For 12 sheets that contain tellurium, the mean nearest-neighbour distance, band gap, layer spacing and energy above the bulk listed here come from calculations with r2SCAN+D3(BJ), carried out in VASP.

| crystal | form | mean nearest-neighbour distance (Å) | band gap (eV) | layer spacing (Å) | energy above the bulk (J/m²) |
|---|---|---|---|---|---|
| ZrSiTe | 2 layers | 2.78 | 0.000 | 9.882 | 0.511 |
| W2Te3S | 2 layers | 2.61 | 0.000 | 7.043 | 0.432 |
| InSbTe2S | 2 layers | 2.85 | 0.000 | 9.876 | 0.374 |
| GaTlTeSe | 2 layers | 2.66 | 0.452 | 8.427 | 0.363 |
| BiTeCl | 3 layers | 2.97 | 0.438 | 6.323 | 0.343 |
| In2BiSbTe6 | 2 layers | 2.97 | 0.165 | 10.256 | 0.330 |
| Bi2TeSe2 | 2 layers | 2.94 | 1.098 | 9.970 | 0.319 |
| BiSb3Te3S3 | 2 layers | 2.80 | 0.511 | 9.972 | 0.309 |
| In2Te5 | 2 layers | 2.81 | 1.188 | 6.862 | 0.307 |
| BiSbTe2Se | 3 layers | 3.00 | 0.554 | 10.240 | 0.302 |
| In4TeSe2S | 2 layers | 2.63 | 1.398 | 8.581 | 0.245 |
| InTe | 3 layers | 2.81 | 1.095 | 8.970 | 0.236 |

At one end of the range stands ZrSiTe, whose energy above the bulk of 0.511 J/m² is the highest here. At the other end is InTe, with 0.236 J/m². The band gap and the energy above the bulk tend to pull in opposite directions: where the band gap is larger, the energy above the bulk is usually lower. The trend does not always hold. GaTlTeSe has a larger band gap than In2BiSbTe6 (0.452 eV against 0.165 eV), yet its energy above the bulk is higher: 0.363 J/m² compared with 0.330 J/m². Likewise, the band gap of Bi2TeSe2 is larger than that of BiSbTe2Se, 1.098 eV against 0.554 eV, and still its energy above the bulk is higher, with 0.319 J/m² for Bi2TeSe2 compared with 0.302 J/m² for BiSbTe2Se. A mean energy above the bulk of 0.298 J/m² for the 5 crystals that contain indium stands against 0.368 J/m² for all the others.